## Computed density of states near the Fermi level and Fermi velocity of selected crystals that contain titanium

The density of states near the Fermi level and Fermi velocity of 7 crystals that contain titanium were computed with Quantum ESPRESSO, using RPBE, and are shown in the following table. All structures come from a preceding relaxation carried out with PBEsol.

| crystal | structure | DOS within 0.2 eV of the Fermi level (states/eV per atom) | mean Fermi velocity (×10⁵ m/s) |
|---|---|---|---|
| HfTiN2 | P4/mmm | 0.40 | 7.5 |
| TiN | rock salt | 0.41 | 7.2 |
| TiNbN2 | P-6m2 | 0.46 | 3.7 |
| LiTiS2 | R-3m | 0.55 | 3.4 |
| TiH2 | fluorite | 0.57 | 1.9 |
| TiTaSi2 | R-3m | 0.59 | 4.1 |
| TiAl2Co | P4/mmm | 0.87 | 3.1 |

The highest density of states near the Fermi level in the table belongs to TiAl2Co, at 0.87 states/eV per atom. The lowest belongs to HfTiN2, at 0.40 states/eV per atom. As a rule, the Fermi velocity is lower where the density of states near the Fermi level is higher, though the rule is not strict. One exception is TiTaSi2. Its density of states near the Fermi level is higher than that of LiTiS2 (0.59 states/eV per atom against 0.55 states/eV per atom), and still its Fermi velocity, at 4.1 ×10⁵ m/s, is higher than that of LiTiS2, at 3.4 ×10⁵ m/s. If we separate the 3 crystals that contain nitrogen from the rest, their mean density of states near the Fermi level is 0.42 states/eV per atom, against 0.65 states/eV per atom for the rest.